Computed mean nearest-neighbour distance and minimum direct gap across films that contain caesium

Here we compare mean nearest-neighbour distance and minimum direct gap for 6 films that contain caesium. The values come from calculations with r2SCAN+rVV10, run in the unnamed plane-wave code.

| crystal | crystal structure | film | mean nearest-neighbour distance (Å) | minimum direct gap (eV) |
|---|---|---|---|---|
| Cs2SiF6(110) | Fm-3m | 6.3 Å | 1.988 | 7.4 |
| Cs3AlF6(110) | Fm-3m | 6.5 Å | 2.130 | 5.7 |
| Cs2PtBr4F2(110) | – | 8 Å, F at the surface | 2.472 | 1.9 |
| Cs2TiBr3Cl3(11-20) | R3m | 3.7 Å | 2.651 | 2.3 |
| Cs2PtBr6(110) | – | 8 Å, Br at the surface | 2.746 | 1.8 |
| Cs2PtI2Br4(110) | – | 8 Å, I at the surface | 2.796 | 1.1 |

Compare the two ends. Cs2SiF6(110) shows the largest minimum direct gap, 7.4 eV. Cs2PtI2Br4(110) shows the smallest minimum direct gap, 1.1 eV. Look at mean nearest-neighbour distance and minimum direct gap side by side. A larger mean nearest-neighbour distance usually comes with a smaller minimum direct gap.

Cs2TiBr3Cl3(11-20) goes against this. Its mean nearest-neighbour distance is larger than that of Cs2PtBr4F2(110), 2.651 Å against 2.472 Å. Yet its minimum direct gap is larger: 2.3 eV against 1.9 eV. The 3 crystals that contain platinum have a mean minimum direct gap of 1.6 eV. The others average 5.1 eV.